Maximum gap near the Fermi level and maximum atomic spin moment of point defects in crystals that contain nitrogen

This table holds calculated maximum gap near the Fermi level and maximum atomic spin moment for 16 point defects in crystals that contain nitrogen. The calculations used PBEsol and were run in GPAW.

```
crystal    crystal structure                                                                             defect  max. gap near the Fermi level (eV)  max. spin moment of an atom (μB)
AlB3N4                  Amm2                                          N vacancy (next to 4 B), cell of 47 atoms                                 2.0                              0.09
ScIn3N4                Pm-3m                                                       Sc vacancy, cell of 31 atoms                                 0.2                              0.05
Si3Ge3N8                  C2                                                          O-doped, cell of 28 atoms                                 1.2                              0.22
Si4SeN4O                  Cm                                          N vacancy (site 2 of 2), cell of 29 atoms                                 1.1                              0.15
Mg2SiSnN4                I-4                                                Mg-on-Sn antisite, cell of 32 atoms                                 2.0                              0.11
V3Al3N8                   Pm                                          N vacancy (site 8 of 8), cell of 27 atoms                                 0.8                              0.44
Si2N2O                Cmc2_1                                                                            16.7% P                                 3.2                              0.29
AlBN2                   P3m1  N vacancy (next to 1 B), −1% biaxial strain in the (0001) plane, cell of 35 atoms                                 2.6                              0.10
Ge3N4                  I-43d                                                                            3.12% C                                 0.9                              0.23
ScAl4InN6                 Cm                                                         Cd-doped, cell of 36 atoms                                 2.2                              0.13
AlB5N6                    R3                                          N vacancy (site 1 of 4), cell of 47 atoms                                 2.3                              0.14
Sc4AlN5                 I4/m                                                       Sc vacancy, cell of 29 atoms                                 0.6                              0.09
Al3InN4                P-43m                                                       In vacancy, cell of 31 atoms                                 1.6                              0.23
Si3N4                 P6_3/m                                            far pair of C dopants, cell of 28 atoms                                 2.9                              0.22
AlN                   Cmc2_1                                  6.25% Cd, +3% biaxial strain in the (10-10) plane                                 3.2                              0.08
NaNO2                   Imm2                                                         Zr-doped, cell of 32 atoms                                 1.5                              0.22
```

No clear link between the maximum gap near the Fermi level and the maximum atomic spin moment is seen here. Averaged over the 3 crystals that contain scandium, the maximum gap near the Fermi level is 1.0 eV. Over the remaining crystals it is 1.9 eV.